This table covers 10 crystals that contain phosphorus. Their minimum optical phonon frequency, transverse speed of sound, basal-plane Drude plasma energy and shear modulus were calculated with PBEsol using the unnamed plane-wave code.

```
crystal,min. optical phonon at Γ (cm⁻¹),transverse speed of sound (km/s),basal-plane Drude plasma energy (eV),shear modulus (GPa)
In2AsP (R-3m),97,2.2,6.65,32.28
Sr2NiCuP2 (P-6m2),96,3.1,4.22,48.01
NbAlPC (P3m1),157,3.4,3.69,48.42
HfTiPC (P3m1),184,2.8,3.74,62.66
Sc2PC2 (I4/mmm),-246,5.4,4.04,111.75
TaSiP (P4/nmm),96,3.5,2.57,111.94
TiTaMoP3 (P3m1),141,3.8,1.75,113.59
Nb2AsP (P-6m2),209,3.9,1.69,114.65
TaNbMoP3 (P3m1),145,4.0,3.53,134.04
TaReMoP3 (P-6),133,3.6,2.53,136.80
```

Between Nb2AsP, at 1.69 eV, and In2AsP, at 6.65 eV, lie all other basal-plane Drude plasma energies of the table. The basal-plane Drude plasma energy and the shear modulus mostly move in opposite directions in this table. Against the trend, Sc2PC2 combines a higher basal-plane Drude plasma energy than NbAlPC (4.04 eV versus 3.69 eV) with a higher shear modulus (111.75 GPa versus 48.42 GPa).

Negative entries in this table of phonon frequencies stand for imaginary frequencies, and an imaginary frequency means the structure is not stable as given.